Each row of the table is one of 14 crystals with the rock-salt structure. The columns hold density of states near the Fermi level and Fermi velocity. These were obtained from calculations with WC in Elk 10.4.9. PBEsol was used for an earlier relaxation of the crystal structures.

```
crystal  DOS within 0.2 eV of the Fermi level (states/eV per atom)  mean Fermi velocity (×10⁵ m/s)
ZrN                                                           0.32                          10.417
TiN                                                           0.40                           7.327
TaN                                                           0.41                           9.680
ZrC                                                           0.15                           5.593
PaC                                                           0.82                           4.797
CdTe                                                          0.44                           5.829
ScBi                                                          0.20                           6.386
HfN                                                           0.30                          11.043
BiTe                                                          0.77                          12.223
LaTe                                                          0.69                           6.371
PrO                                                           3.23                           0.986
AlSb                                                          0.55                           8.817
InSe                                                          0.48                           8.814
ScSb                                                          0.18                           6.858
```

Knowing the density of states near the Fermi level of a crystal in this table says little about its Fermi velocity. The series TiN 7.327 ×10⁵ m/s, ZrN 10.417 ×10⁵ m/s, HfN 11.043 ×10⁵ m/s replaces one element by the next one down its group. Each step raises the Fermi velocity. Consider the 4 crystals that contain nitrogen. Their Fermi velocity averages 9.617 ×10⁵ m/s. The remaining crystals average 6.667 ×10⁵ m/s. The Fermi velocity is highest for BiTe (12.223 ×10⁵ m/s) and lowest for PrO (0.986 ×10⁵ m/s).